### Maximum atomic spin moment, density and mean nearest-neighbour distance of crystals that contain fluorine

For 10 crystals that contain fluorine, the maximum atomic spin moment, density and mean nearest-neighbour distance shown below come from calculations with PBE, run in Quantum ESPRESSO 7.5.

```
crystal           structure  max. spin moment of an atom (μB)  density (g/cm³)  mean nearest-neighbour distance (Å)
LiCrF4             I4_1/amd                               2.4             3.33                                 1.88
CuF2                 P2_1/c                               0.7             4.67                                 1.95
TiInF4                P-43m                               0.7             2.80                                 2.00
NiF2                 rutile                               1.6             4.66                                 2.02
MnFeF4                 Cmmm                               4.1             3.99                                 2.06
K2LiFeF6              P-3m1                               3.9             2.83                                 2.16
Rb2NaCrF6             Fm-3m                               2.4             3.79                                 2.20
KFeF3      cubic perovskite                               3.4             3.51                                 2.25
Rb2KFeF6              Fm-3m                               3.9             3.42                                 2.27
RbMnF3     cubic perovskite                               4.2             4.12                                 2.33
```

The 4 crystals that contain iron have a mean maximum atomic spin moment of 3.8 μB, the others one of 2.0 μB. By and large, the larger the maximum atomic spin moment, the larger the mean nearest-neighbour distance. Not every pair fits. With a maximum atomic spin moment of 4.1 μB, MnFeF4 is ahead of KFeF3 at 3.4 μB, but its mean nearest-neighbour distance of 2.06 Å is smaller than the 2.25 Å of KFeF3. Some of these crystals exist only on paper, and calculations of this kind cannot show which of them can be made.